## Mean nearest-neighbour distance and surface energy of films with (11-20) faces

I calculated the mean nearest-neighbour distance and surface energy of 17 films with (11-20) faces with PET-OMat-S in UPET, and the table below lists the results.

| crystal | crystal structure | film | mean nearest-neighbour distance (Å) | surface energy (J/m²) |
|---|---|---|---|---|
| CdPb4Te4S(11-20) | R3m | 8.8 Å | 2.92 | 0.1 |
| CdTe(11-20) | wurtzite | 14.0 Å | 2.83 | 0.2 |
| ZnCdSe2(11-20) | P3m1 | 4.1 Å | 2.46 | 0.2 |
| NaBiS2(11-20) | R-3m | 4.1 Å | 2.60 | 0.2 |
| InTl(11-20) | R-3m | 5.2 Å | 3.39 | 0.3 |
| Ga3Sb2P(11-20) | P3m1 | 8.3 Å | 2.52 | 0.4 |
| AlSb(11-20) | wurtzite | 6.5 Å | 2.67 | 0.5 |
| Ga2In3As4P(11-20) | R3m | 6.3 Å | 2.53 | 0.5 |
| La2MgTiO6(11-20) | R-3 | 11.1 Å | 2.04 | 0.9 |
| CoAg(11-20) | WC type | 6.8 Å | 2.48 | 1.0 |
| Si5GeC2(11-20) | R3m | 4.9 Å | 2.06 | 1.0 |
| ScAlN2(11-20) | R3m | 4.8 Å | 1.90 | 1.6 |
| TiNbInC(11-20) | P-6m2 | 6.3 Å | 2.30 | 2.1 |
| Ti2AlN(11-20) | P6_3/mmc | 6.0 Å | 2.18 | 2.2 |
| CoRh(11-20) | R-3m | 5.3 Å | 2.50 | 2.3 |
| NbN(11-20) | WC type | 7.4 Å | 2.15 | 2.7 |
| Zr2Hf2C3N(11-20) | R-3m | 8.2 Å | 2.21 | 3.1 |

On the whole, the mean nearest-neighbour distance is smaller where the surface energy is higher. Compare CoRh(11-20) with La2MgTiO6(11-20): the first has the higher surface energy (2.3 J/m² against 0.9 J/m²) and still the larger mean nearest-neighbour distance (2.50 Å against 2.04 Å). The largest mean nearest-neighbour distance here belongs to InTl(11-20), at 3.39 Å. At the other end is ScAlN2(11-20), with 1.90 Å.